## Screening results: density of states near the Fermi level, lattice parameter b and volume per atom for crystals of space group C2/m that contain platinum

This table brings together the density of states near the Fermi level, lattice parameter b and volume per atom of 7 crystals of space group C2/m that contain platinum. The numbers come from calculations with LDA in Quantum ESPRESSO.

| crystal | DOS within 0.2 eV of the Fermi level (states/eV per atom) | b (Å) | volume per atom (Å³) |
|---|---|---|---|
| Nb4ZnPt | 0.87 | 3.6784 | 16.28 |
| Ti4ZnPt | 0.87 | 3.0908 | 15.05 |
| Co2PdPtO4 | 0.16 | 2.7833 | 9.80 |
| Sc4ZnPt | 1.45 | 3.2314 | 19.19 |
| Zr4ZnPt | 0.70 | 3.2955 | 19.00 |
| Ni6Pt | 1.62 | 2.5320 | 10.83 |
| Hf4ZnPt | 0.62 | 3.2091 | 18.32 |

As a rule, though not without exceptions, a crystal with a larger lattice parameter b in this table also has a larger volume per atom. Compare Nb4ZnPt with Sc4ZnPt: the lattice parameter b is larger for Nb4ZnPt (3.6784 Å against 3.2314 Å), while the volume per atom is smaller (16.28 Å³ against 19.19 Å³). Volumes from LDA tend to be a little smaller than measured ones, which makes the densities slightly too high.